Films with (010) faces that contain molybdenum: calculated mean nearest-neighbour distance and surface energy

The mean nearest-neighbour distance and surface energy in this table belong to 10 films with (010) faces that contain molybdenum and result from calculations with EAM in LAMMPS 22 Jul 2025.

| crystal | crystal structure | film | mean nearest-neighbour distance (Å) | surface energy (J/m²) |
|---|---|---|---|---|
| TiMo2(010) | Fmmm | 6.9 Å | 2.7300 | 1.90 |
| W4Mo(010) | Fmmm | 6.7 Å | 2.7183 | 2.49 |
| TiMo(010) | Cmmm | 11.7 Å | 2.7567 | 1.76 |
| Ta2Mo3(010) | Fmmm | 6.9 Å | 2.7427 | 2.09 |
| W2Mo3(010) | Fmmm | 6.7 Å | 2.7134 | 2.32 |
| W5Mo(010) | Cmmm | 4.5 Å | 2.6998 | 2.49 |
| W3Mo(010) | Cmmm | 4.4 Å | 2.6966 | 2.46 |
| WMo(010) | Cmme | 4.5 Å | 2.6948 | 2.36 |
| Ti2TaMo3(010) | Cmmm | 6.9 Å | 2.7535 | 1.88 |
| TaW2Mo(010) | Cmm2 | 9.0 Å | 2.7319 | 2.33 |

In general, a larger mean nearest-neighbour distance goes with a lower surface energy in this table. The tendency breaks for W4Mo(010) and WMo(010). With 2.7183 Å against 2.6948 Å, the mean nearest-neighbour distance of W4Mo(010) is larger, yet its surface energy (2.49 J/m²) is higher than that of WMo(010) (2.36 J/m²). The mean surface energy is 1.85 J/m² for the 3 crystals that contain titanium and 2.36 J/m² for the rest.